The following table gives the calculated band gap, ionisation energy and surface energy of 12 films with (100) faces. The calculations were carried out with PBE in VASP.

```
crystal          crystal structure    film  band gap (eV)  ionisation energy (eV)  surface energy (J/m²)
Na2Ag2TeO(100)                Cmm2  16.3 Å          1.579                     4.2                    0.2
Zn5TeSe4(100)                I-4m2   6.2 Å          1.538                     5.3                    0.3
Al5AsP4(100)                   I-4   8.8 Å          0.616                     5.2                    1.4
LaSbSe2O(100)               P4/nmm   8.1 Å          0.841                     5.0                    0.4
Ga3Sb2As(100)                 Imm2   4.3 Å          1.064                     4.9                    0.4
Al3AsP2(100)                 I-4m2   9.9 Å          0.902                     5.5                    0.8
LaTi2TaO8(100)               I-4m2   3.5 Å          2.808                     6.9                    0.6
Sc2GeTe3Se(100)               Imm2   5.8 Å          0.860                     4.9                    0.1
MgGeO3(100)                   C2/m  11.6 Å          1.701                     6.8                    0.6
Rb2S3(100)                  Cmc2_1   7.6 Å          1.661                     4.4                    0.2
GeTe(100)                     Pnma  12.0 Å          0.710                     4.3                    0.1
GaAlP2(100)                  P-4m2   5.8 Å          0.525                     5.6                    0.9
```

Crystals with a higher surface energy tend to have a higher ionisation energy as well. An exception is provided by Al5AsP4(100) and LaTi2TaO8(100). The surface energy is higher for Al5AsP4(100), at 1.4 J/m² compared with 0.6 J/m², yet the ionisation energy of Al5AsP4(100) is lower, at 5.2 eV compared with 6.9 eV. Among the crystals listed, LaTi2TaO8(100) has the highest ionisation energy, at 6.9 eV, whereas the lowest ionisation energy, 4.2 eV, belongs to Na2Ag2TeO(100). When the 4 crystals that contain tellurium are taken separately, their ionisation energies average 4.7 eV. The other crystals average 5.5 eV.